**A comparison of mean nearest-neighbour distance, density, band gap and formation energy across crystals that contain barium**

The table below lists the mean nearest-neighbour distance, density, band gap and formation energy of 12 crystals that contain barium, as calculated with revTPSS in VASP 6.6.1.

```
crystal           structure  mean nearest-neighbour distance (Å)  density (g/cm³)  band gap (eV)  formation energy (eV/atom)
Ba3PbO                Pm-3m                                2.960            6.457            0.0                      -1.445
Ba3SnO                Pm-3m                                2.948            5.625            0.0                      -1.506
BaSrIN                  R3m                                2.915            5.138            1.5                      -1.159
Ba3GeO                Pm-3m                                2.900            5.410            0.0                      -1.380
BaSrBrN                 R3m                                2.845            4.884            1.6                      -1.328
BaBiO3     cubic perovskite                                2.374            7.769            0.0                      -1.891
BaBiO3                 C2/m                                2.276            7.844            0.0                      -1.914
BaSn2PbO6              I4mm                                2.186            8.019            1.2                      -1.947
Ba2CaMoO6             Fm-3m                                2.176            5.647            2.1                      -2.715
BaTi2PbO6              I4mm                                2.090            7.055            1.9                      -2.755
BaAl2SnO6             I-42m                                2.027            6.139            0.7                      -2.440
BaZrAl2O6             I-42m                                2.023            5.833            3.0                      -2.993
```

Crystals with a larger mean nearest-neighbour distance tend, on the whole, to have a higher formation energy as well. Ba3SnO departs from this trend. Its mean nearest-neighbour distance is larger than that of BaSrBrN (2.948 Å against 2.845 Å), yet its formation energy is lower (-1.506 eV/atom against -1.328 eV/atom). Another such case is that of Ba3PbO and BaSrIN. The mean nearest-neighbour distance of Ba3PbO, 2.960 Å, is larger than that of BaSrIN, 2.915 Å, whereas the formation energy of Ba3PbO (-1.445 eV/atom) is lower than that of BaSrIN (-1.159 eV/atom). BaSrIN stands at the upper end of the range, with a formation energy of -1.159 eV/atom, and BaZrAl2O6 at the lower end, with -2.993 eV/atom.